We calculated density of states near the Fermi level and Fermi velocity for 9 crystals of two elements with LDA (VWN) in FLEUR, and the results are collected in the table below. Before these calculations, the structures were relaxed with a different method, r2SCAN.

| crystal | structure | DOS within 0.2 eV of the Fermi level (states/eV per atom) | mean Fermi velocity (×10⁵ m/s) |
|---|---|---|---|
| Hf2Mo | I4/mmm | 1.4 | 3.19 |
| V2Mo | I4/mmm | 1.2 | 4.04 |
| ThNi2 | P6/mmm | 1.1 | 2.93 |
| VW | Fd-3m | 0.9 | 5.18 |
| ThS | rock salt | 0.7 | 5.91 |
| ZrS | P4/nmm | 0.7 | 4.99 |
| HfAl | Cmcm | 0.6 | 4.58 |
| TaC | zinc blende | 0.4 | 6.80 |
| AlCu3 | Fm-3m | 0.3 | 11.77 |

The density of states near the Fermi level is highest for Hf2Mo, at 1.4 states/eV per atom, and lowest for AlCu3, at 0.3 states/eV per atom. Sorting by Fermi velocity mostly sorts by density of states near the Fermi level in reverse: crystals with a higher Fermi velocity generally show a lower density of states near the Fermi level. The trend breaks for VW and HfAl. With 5.18 ×10⁵ m/s against 4.58 ×10⁵ m/s, the Fermi velocity of VW is higher, while its density of states near the Fermi level of 0.9 states/eV per atom is higher than the 0.6 states/eV per atom of HfAl.